# A look at crystals of two elements through their formation energies

Using Quantum ESPRESSO 7.5 and the PBEsol method, we computed the formation energies for 11 crystals of two elements, and the table gathers them in one place. The mean atomic mass in the table is not a result of the calculations. It follows directly from the chemical formula.

| crystal | structure | formation energy (eV/atom) | mean atomic mass (u) |
|---|---|---|---|
| CoO | R-3m | -0.67 | 37.47 |
| BaSi2 | P4_332 | -0.42 | 64.50 |
| V2Se5 | Cmmm | -0.28 | 70.96 |
| ZnAu | CsCl type | -0.23 | 131.18 |
| Ru2Sn3 | P-4c2 | -0.20 | 111.65 |
| MnCo | WC type | 0.00 | 56.94 |
| Au3Bi | Pmmn | 0.01 | 199.97 |
| In4Cu | Ccce | 0.01 | 104.57 |
| NaSn2 | Fd-3m | 0.02 | 86.80 |
| CrW3 | Fm-3m | 0.06 | 150.88 |
| W7Mo | Pm-3 | 0.10 | 172.85 |

As a rule of thumb, the formation energy follows the mean atomic mass here. A crystal whose mean atomic mass is higher mostly has a formation energy that is higher. The tendency does not hold everywhere. Compared with NaSn2, ZnAu has a higher mean atomic mass (131.18 u against 86.80 u) but a lower formation energy (-0.23 eV/atom against 0.02 eV/atom). Likewise, when V2Se5 is compared with MnCo, the mean atomic mass is higher for V2Se5 (70.96 u, against 56.94 u for MnCo), but the formation energy of V2Se5 is lower than that of MnCo, with -0.28 eV/atom against 0.00 eV/atom. Of all the crystals in the table, W7Mo has the highest formation energy, at 0.10 eV/atom, and CoO has the lowest, at -0.67 eV/atom.